In this exercise we work with 6 films with (110) faces, whose band gap, electron affinity, surface energy relative to the bulk and H2 and ionisation energy were computed at the PBE level in GPAW 26.7.0.

```
crystal       crystal structure              film  band gap (eV)  electron affinity (eV)  surface energy against bulk and H2 (J/m²)  ionisation energy (eV)
C(110)                  diamond  11.4 Å, H-capped           2.05                    1.00                                     -0.807                    3.05
SiC(110)            zinc blende   7.7 Å, H-capped           2.07                    3.04                                     -0.093                    5.11
SiGe(110)           zinc blende  11.9 Å, H-capped           1.02                    3.49                                      0.230                    4.51
SiSn(110)           zinc blende   6.4 Å, H-capped           1.39                    3.36                                      0.280                    4.74
SiGe2Sn(110)              I-42d   8.3 Å, H-capped           1.02                    3.58                                      0.338                    4.59
Sn(110)                 diamond   4.7 Å, H-capped           1.24                    3.71                                      0.437                    4.95
```

Next, set surface energy relative to the bulk and H2 against electron affinity. On the whole, the crystals with a higher surface energy relative to the bulk and H2 are those with a larger electron affinity. Compare SiSn(110) with SiGe(110). With 0.280 J/m² against 0.230 J/m², SiSn(110) has the higher surface energy relative to the bulk and H2, and still its electron affinity is smaller: 3.36 eV against 3.49 eV. Splitting the table helps. For the 3 crystals that contain tin, the mean electron affinity is 3.55 eV, and for the remaining ones it is 2.51 eV. Reading down the column, Sn(110) has the largest electron affinity, 3.71 eV, and C(110) the smallest, 1.00 eV.